Computed volume per atom and Young's modulus across crystals of space group Cc

For 15 crystals of space group Cc, we calculated volume per atom and Young's modulus with PET-OMat-S, using UPET. The results are given in the following table. The mean atomic mass requires no calculation of the crystal. It is obtained from the formula alone.

```
crystal    volume per atom (Å³)  Young's modulus (GPa)  mean atomic mass (u)
Cs5KZnSe4                41.049                     19                 98.63
InAgSeS                  26.992                     41                 83.43
ZnSnAsP                  24.711                     84                 72.50
In5AsP3N                 24.564                     80                 75.60
NbInBi                   24.137                     98                138.90
NbAlBi                   22.164                    103                109.62
NbGaBi                   22.100                    108                123.87
GaCuSeS                  20.773                     80                 61.08
ZrHfSi3                  16.538                    146                 70.79
Si3GeC2                  13.430                    269                 30.15
MgMnZnN3                 11.758                    142                 31.11
MnFeP2                   11.653                    282                 43.18
TaNbB2                   11.466                    481                 73.87
Fe2NiC                    9.894                    194                 45.60
Ni2BC                     8.348                    122                 35.05
```

Of all entries, Cs5KZnSe4 shows the lowest Young's modulus, 19 GPa, and TaNbB2 the highest, 481 GPa. When the crystals are compared pairwise, the one with the higher Young's modulus mostly has the smaller volume per atom. Not every pair follows the rule. For Si3GeC2 the Young's modulus is 269 GPa and for Ni2BC it is 122 GPa, yet the volume per atom of Si3GeC2 (13.430 Å³) is larger than that of Ni2BC (8.348 Å³). The comparison of NbInBi with GaCuSeS also runs against the tendency. Although the Young's modulus of NbInBi is higher (98 GPa against 80 GPa), its volume per atom of 24.137 Å³ is larger than the 20.773 Å³ found for GaCuSeS. Among the entries, 3 contain selenium. Their mean Young's modulus is 47 GPa, compared with 176 GPa for the rest. Along the series NbAlBi 103 GPa, NbGaBi 108 GPa, NbInBi 98 GPa, the steps down the group do not all shift the Young's modulus the same way.

It should be kept in mind that these calculations do not establish whether each crystal can actually be made. Some are known only as computed structures.